## Crystals that contain molybdenum compared by formation energy, density and mean nearest-neighbour distance

This table covers 17 crystals that contain molybdenum. Its columns give the formation energy, density and mean nearest-neighbour distance, computed with PBEsol using VASP 6.6.1.

```
crystal	formation energy (eV/atom)	density (g/cm³)	mean nearest-neighbour distance (Å)
Cr2MoO9 (P4/mmm)	-1.5029	3.9	1.8118
TaW2Mo2C5 (P-6m2)	-0.2352	12.7	2.1861
CoNiMo6 (Pm-3)	0.0467	10.2	2.4802
Mo6SnS8 (R-3)	-0.7436	5.9	2.4171
WMoO4 (Cmmm)	-2.0076	8.7	1.9625
W7Mo (P-4m2)	0.0902	18.0	2.5883
Ru3Mo5 (C2/m)	0.1645	11.1	2.5914
CaMoN2 (P6_3/mmc)	-1.1162	6.2	2.1869
CrMoN2 (P6_3/mmc)	-0.6469	8.3	2.0497
Tl4MoS4 (P-43m)	-0.2736	7.2	2.6599
MoSi (P2_13)	-0.4292	7.3	2.4267
Mo3Ge (Pm-3n)	-0.1992	10.1	2.5284
NdMo6Se8 (R-3)	-0.7681	7.5	2.5461
Ni2PtMo3 (Cmmm)	-0.1067	12.3	2.6026
Mg2CrMoN4 (P-6m2)	-0.9738	5.8	2.0710
CrMoC2 (P6_3/mmc)	-0.0429	7.8	2.0748
VCo2MoSi2 (Pmn2_1)	-0.6155	7.4	2.3211
```

In the table, Ru3Mo5 has the highest formation energy. That value is 0.1645 eV/atom. At the other end sits WMoO4, with −2.0076 eV/atom. Now compare the density with the formation energy. Crystals whose density is higher mostly have a higher formation energy too. This is a tendency, not a strict rule. Compare WMoO4 with Tl4MoS4. The density is 8.7 g/cm³ for WMoO4 and 7.2 g/cm³ for Tl4MoS4. The formation energy is −2.0076 eV/atom for WMoO4 and −0.2736 eV/atom for Tl4MoS4. So here the trend breaks, since the formation energy of WMoO4 is lower.

A word of caution. Some of these crystals exist only on paper. Calculations of this kind cannot tell whether they can be made.